### Table of maximum atomic spin moment and gap between filled and empty levels for point defects in crystals that contain oxygen

Ran 20 point defects in crystals that contain oxygen in SIESTA 5.4.2 with PBEsol. The table lists the resulting maximum atomic spin moment and gap between filled and empty levels. Note on geometry. Relaxed earlier with HSE06, a different method.

```
crystal    crystal structure                      defect  max. spin moment of an atom (μB)  gap between filled and empty levels (eV)
BaLa2PdO5             P4/mbm  Cl-doped, cell of 36 atoms                             0.570                                      0.57
Ca2PtO4                 Pbam   N-doped, cell of 28 atoms                             0.484                                      0.30
ZrO2                P4_2/nmc  Mo-doped, cell of 24 atoms                             1.543                                      1.20
LiLa2FeO6                R-3                     16.7% S                             2.433                                      0.46
CaTa4O11              P6_322  Zr-doped, cell of 32 atoms                             0.408                                      0.39
TiO2                  rutile  Mo-doped, cell of 48 atoms                             1.236                                      0.00
LiNbO3                   R3c  Se-doped, cell of 40 atoms                             0.206                                      0.00
NbAlO4                  C2/m  Sn-doped, cell of 36 atoms                             0.560                                      0.15
La2MgHfO6             P2_1/c                     8.33% N                             0.648                                      0.28
Na3InP2O8               C2/m  Ge-doped, cell of 56 atoms                             0.639                                      0.27
Sr3MoO6               P2_1/c   P-doped, cell of 40 atoms                             0.590                                      0.02
Ta2VO6              P4_2/mnm   S-doped, cell of 36 atoms                             2.486                                      0.05
NbGaO4                  C2/m                      25% Zn                             0.499                                      0.12
Ba2LaRuO6                R-3   S-doped, cell of 30 atoms                             1.852                                      0.00
MgTa2O6             P4_2/mnm   P-doped, cell of 36 atoms                             0.670                                      0.67
HfO2                P4_2/nmc  Bi-doped, cell of 48 atoms                             0.175                                      0.16
Ta2O5                   Pmmn                    6.25% Cr                             0.992                                      1.00
SrLu2O4                 Cmcm  In-doped, cell of 28 atoms                             0.409                                      0.00
AlWO4                   C2/m  Br-doped, cell of 36 atoms                             0.268                                      0.06
Si2N2O                Cmc2_1   H-doped, cell of 60 atoms                             0.221                                      0.79
```

Maximum atomic spin moment runs from 0.175 μB for Bi-doped HfO2 up to 2.486 μB for S-doped Ta2VO6. No clear link between maximum atomic spin moment and gap between filled and empty levels in this table. Split the table. The 4 crystals that contain lanthanum have a mean maximum atomic spin moment of 1.376 μB. The remaining ones have 0.712 μB.